We run VASP with PBE on 10 crystals of space group Pmm2 that contain nitrogen and report their calculated mean nearest-neighbour distance, formation energy, density and density of states near the Fermi level in the table.

| crystal | mean nearest-neighbour distance (Å) | formation energy (eV/atom) | density (g/cm³) | DOS within 0.2 eV of the Fermi level (states/eV per atom) |
|---|---|---|---|---|
| GaIn3Sb3N | 2.59 | 0.1648 | 5.745 | 0.20 |
| In4SbP2N | 2.49 | 0.0372 | 5.323 | 0.22 |
| ZrHf2NbN4 | 2.23 | -1.5836 | 10.707 | 0.33 |
| AlGaBiN | 2.19 | -0.0688 | 6.587 | 0.40 |
| AlGa3Sb2N2 | 2.18 | -0.0158 | 5.484 | 0.32 |
| AlGaSbN | 2.16 | -0.1342 | 5.092 | 0.31 |
| AlGaAsN | 2.12 | -0.3328 | 4.646 | 0.16 |
| AlBSbN | 1.90 | 0.0123 | 4.851 | 0.28 |
| Y2AlBN4 | 1.85 | -0.7930 | 4.464 | 0.03 |
| YInB2N4 | 1.66 | -0.2530 | 5.121 | 0.05 |

- The density of states near the Fermi level reaches its maximum for AlGaBiN (0.40 states/eV per atom) and its minimum for Y2AlBN4 (0.03 states/eV per atom).
- Crystals with a higher density of states near the Fermi level mostly have a higher density as well.
- One exception involves AlGaSbN and GaIn3Sb3N. The density of states near the Fermi level of AlGaSbN is higher (0.31 states/eV per atom against 0.20 states/eV per atom), but its density is lower (5.092 g/cm³ against 5.745 g/cm³).
- The 3 crystals that contain boron have a mean density of states near the Fermi level of 0.12 states/eV per atom, the others one of 0.28 states/eV per atom.